**Minimum direct gaps computed for crystals of space group P4/mmm**

We calculate the minimum direct gaps of 15 crystals of space group P4/mmm with LDA (VWN) in FLEUR, and the following table reports the results. All structures enter these calculations after a prior relaxation with PBEsol. Unlike the other columns, the mean atomic mass requires no calculation, since the formula determines it.

| crystal | minimum direct gap (eV) | mean atomic mass (u) |
|---|---|---|
| ZrHfO4 | 3.25 | 55.6 |
| Mg2ZrTiO6 | 1.08 | 28.4 |
| BaHfAl2O6 | 2.49 | 46.6 |
| Tl3I2Br | 1.63 | 157.8 |
| Sc2BiIO4 | 2.14 | 61.2 |
| K3I2Br | 3.26 | 75.2 |
| LaH2F | 1.88 | 40.0 |
| Ba2ZrTiO6 | 1.96 | 51.0 |
| LaYAl2O6 | 3.46 | 37.8 |
| InAlN2 | 2.42 | 42.5 |
| Sr2ZrTiO6 | 2.42 | 41.0 |
| Ca2ZrTiO6 | 2.45 | 31.5 |
| HfTiPb2O6 | 1.61 | 73.7 |
| Sc2AlInN4 | 0.75 | 36.0 |
| YAlN2 | 0.50 | 36.0 |

For the minimum direct gap, LaYAl2O6 marks the upper end of the table at 3.46 eV, and YAlN2 marks the lower end at 0.50 eV. The data reveal no systematic link between the minimum direct gap and the mean atomic mass. Consider Tl3I2Br and HfTiPb2O6. Their minimum direct gap nearly coincides at 1.63 eV and 1.61 eV, while the mean atomic mass takes the distinct values 157.8 u and 73.7 u.